Calculated minimum direct gap and mean nearest-neighbour distance for sheets that contain tin

We calculated the minimum direct gap and mean nearest-neighbour distance of 11 sheets that contain tin with PBE+D3. The calculations were run in CP2K, and the results are collected in the table below.

| crystal | form | minimum direct gap (eV) | mean nearest-neighbour distance (Å) |
|---|---|---|---|
| ZnSnO2 | single layer | 3.298 | 2.087 |
| ZnSn2O3 | 2 layers | 1.292 | 2.113 |
| ZnSn3O4 | single layer | 2.710 | 2.129 |
| CdSnO2 | single layer | 2.593 | 2.236 |
| SnO | 2 layers | 2.246 | 2.270 |
| BaSnF4 | 2 layers | 3.538 | 2.370 |
| SnS2 | 5 layers | 1.617 | 2.611 |
| ZnSnBr6 | 2 layers | 1.737 | 2.647 |
| SnSeS | 4 layers | 1.024 | 2.667 |
| Sn2Se3S | 2 layers | 0.853 | 2.697 |
| SnSe2 | 3 layers | 0.932 | 2.756 |

As a rule, crystals with a larger minimum direct gap have a smaller mean nearest-neighbour distance, though the tendency is not strict. One exception is BaSnF4. Its minimum direct gap is larger than that of ZnSn2O3 (3.538 eV against 1.292 eV), yet its mean nearest-neighbour distance is larger (2.370 Å against 2.113 Å). The largest mean nearest-neighbour distance in the table belongs to SnSe2 (2.756 Å). The smallest mean nearest-neighbour distance belongs to ZnSnO2 (2.087 Å).